# Table of ionisation energy, band gap and electron affinity for films that contain sulfur

The table below gives the ionisation energy, band gap and electron affinity of 7 films that contain sulfur. I calculated all values with PBEsol+D3 in SIESTA 5.4.2. The geometry of each crystal comes from a prior relaxation with PBE.

```
crystal	crystal structure	film	ionisation energy (eV)	band gap (eV)	electron affinity (eV)
CuBiSCl2(100)	Cmcm	6.0 Å	5.879	1.33	4.55
Cd3Hg2SeS4(11-20)	R3m	6.4 Å	5.593	1.51	4.08
MgCd2SeS2(11-20)	P3m1	8.4 Å	6.051	2.08	3.97
ZnS(10-10)	P6_3mc	10.0 Å	5.943	2.13	3.81
MgZn4SeS4(11-20)	R3m	5.9 Å	6.039	2.91	3.13
MgZn3Se2S2(11-20)	P3m1	4.0 Å	6.127	3.26	2.87
CsGaS2(001)	C2/c	11.0 Å	4.976	2.76	2.21
```

Where one crystal has a larger electron affinity than another, its band gap is in most cases smaller. The tendency does not hold for MgZn4SeS4(11-20) and CsGaS2(001). The electron affinity is 3.13 eV for MgZn4SeS4(11-20) and 2.21 eV for CsGaS2(001), so it is larger for MgZn4SeS4(11-20), whereas the band gap of MgZn4SeS4(11-20) (2.91 eV) is larger than that of CsGaS2(001) (2.76 eV). At 4.55 eV, the electron affinity of CuBiSCl2(100) is the largest in the set. The smallest electron affinity belongs to CsGaS2(001), with 2.21 eV.